# Point defects in crystals that contain selenium, calculated outward shift of the neighbours, maximum shift of a host atom, density of states near the Fermi level and defect formation energy

Calculations with PBEsol in VASP 6.6.1 were carried out for 6 point defects in crystals that contain selenium. The table lists the resulting outward shift of the neighbours, maximum shift of a host atom, density of states near the Fermi level and defect formation energy.

| crystal | crystal structure | defect | mean outward shift of neighbours (Å) | max. shift of a host atom (Å) | DOS within 0.4 eV of the Fermi level (states/eV per atom) | defect formation energy (eV) |
|---|---|---|---|---|---|---|
| Li2Mg3As2Se | P4/mmm | As vacancy, cell of 31 atoms | 0.2 | 0.513 | 0.15 | 1.500 |
| PdSbSe | P2_13 | Se vacancy, cell of 23 atoms | -0.1 | 0.508 | 0.42 | 1.916 |
| GaIn2Te2Se | P3m1 | In vacancy (next to 6 Te), cell of 23 atoms | 0.0 | 0.250 | 0.38 | 0.411 |
| PtSe2 | CdI2 type | Pt-on-Se antisite, cell of 27 atoms | -0.1 | 0.272 | 0.25 | 0.155 |
| PdPtTe2Se2 | P3m1 | Pt vacancy, cell of 23 atoms | 0.1 | 0.206 | 0.42 | 1.822 |
| TaNbSe2S2 | – | Ta vacancy, sheet, cell of 35 atoms | -0.1 | 0.121 | 0.44 | 4.027 |

The defect formation energy was highest for the Ta vacancy in TaNbSe2S2 (4.027 eV) and lowest for the Pt-on-Se antisite in PtSe2 (0.155 eV). A higher defect formation energy mostly went together with a higher density of states near the Fermi level. The As vacancy in Li2Mg3As2Se and the In vacancy in GaIn2Te2Se went against this trend. The As vacancy in Li2Mg3As2Se had the higher defect formation energy of the two (1.500 eV against 0.411 eV), yet its density of states near the Fermi level was lower: 0.15 states/eV per atom against 0.38 states/eV per atom. Each defect was neutral, and the pure elements served as the reservoir for exchanged atoms in the energies.